### Crystals of space group R3m: degree of spin polarisation near the Fermi level, density of states near the Fermi level and net spin moment per atom

The degree of spin polarisation near the Fermi level, density of states near the Fermi level and net spin moment per atom of 11 crystals of space group R3m were calculated with PBEsol, using Quantum ESPRESSO 7.5, and are collected in the table. The geometries used here come from relaxations with PBE. The mean atomic mass is not a calculated result. It follows from the formula.

```
crystal    degree of spin polarisation (%)  DOS within 0.2 eV of the Fermi level (states/eV per atom)  mean atomic mass (u)  net moment per atom (μB)
CrCdTe2                             100.00                                                       0.53                104.90                       1.0
Ni2PdPt                              67.75                                                       1.59                104.72                       0.5
CoNi2Pt                              72.67                                                       1.31                 92.85                       0.8
CrNiTe2                              51.28                                                       0.81                 91.47                       0.7
CoCuAg2                              62.56                                                       0.79                 84.55                       0.4
Zr2HfCrN4                            22.88                                                       0.27                 58.62                       0.2
CdCuO2                               31.81                                                       0.80                 51.99                       0.1
Al2CoCu2                             41.09                                                       0.70                 48.00                       0.2
NbCrCN                                8.34                                                       0.35                 42.73                       0.5
Mn2SbAsO6                           100.00                                                       0.15                 40.26                       0.8
TiCrCN                               44.18                                                       0.69                 31.47                       0.5
```

For the 3 crystals that contain nitrogen, the mean degree of spin polarisation near the Fermi level is 25.13 %. The remaining crystals give 65.89 %. The degree of spin polarisation near the Fermi level and the net spin moment per atom tend to rise together. Al2CoCu2 and NbCrCN go against this: Al2CoCu2 has the higher degree of spin polarisation near the Fermi level (41.09 % against 8.34 %), yet its net spin moment per atom is smaller (0.2 μB against 0.5 μB).